Calculated here with r2SCAN in GPAW 26.7.0: Fermi velocity, density of states near the Fermi level, mean nearest-neighbour distance and density of 15 crystals that contain lead, one row per crystal.

```
crystal	mean Fermi velocity (×10⁵ m/s)	DOS within 0.2 eV of the Fermi level (states/eV per atom)	mean nearest-neighbour distance (Å)	density (g/cm³)
Au3Pb (Fm-3m)	10.65	0.257	2.99	16.162
ScAuPb2 (Heusler)	5.15	0.810	3.15	11.360
PbSb (P6/mmm)	13.51	0.540	3.20	9.008
Cd2Pb (antifluorite)	10.15	0.286	3.04	8.331
LiSnPb2 (Heusler)	8.50	0.527	3.27	8.309
SiPb (I-4m2)	12.27	0.441	2.88	8.108
SiPb3 (P-4m2)	6.72	0.211	2.79	7.609
GeSnPbC (Pmm2)	6.86	0.236	2.38	7.317
GeSnPb2 (P-4m2)	6.53	0.168	2.80	7.189
ZnPbTeS (P4/mmm)	5.81	0.281	2.87	7.016
MgPb (NiAs type)	8.39	0.499	3.04	6.918
ZnPbSeS (P4/mmm)	7.31	0.186	2.82	6.917
Li2CdPb (P-6m2)	9.19	0.439	2.70	6.263
BaMg2Pb (P4/mmm)	5.53	0.615	3.34	5.026
SrMg2Pb (P4/mmm)	6.85	0.488	3.31	4.686
```

As a rule, though with exceptions, the mean nearest-neighbour distance is larger in crystals whose density of states near the Fermi level is higher. Not every pair follows the tendency. The density of states near the Fermi level of ScAuPb2 is higher than that of SrMg2Pb (0.810 states/eV per atom versus 0.488 states/eV per atom), while its mean nearest-neighbour distance of 3.15 Å is smaller than the 3.31 Å of SrMg2Pb.

Averaged over the 3 crystals that contain magnesium, the density of states near the Fermi level is 0.534 states/eV per atom. The remaining crystals average 0.365 states/eV per atom. Of all entries, ScAuPb2 comes out with the highest density of states near the Fermi level (0.810 states/eV per atom) and GeSnPb2 with the lowest density of states near the Fermi level (0.168 states/eV per atom).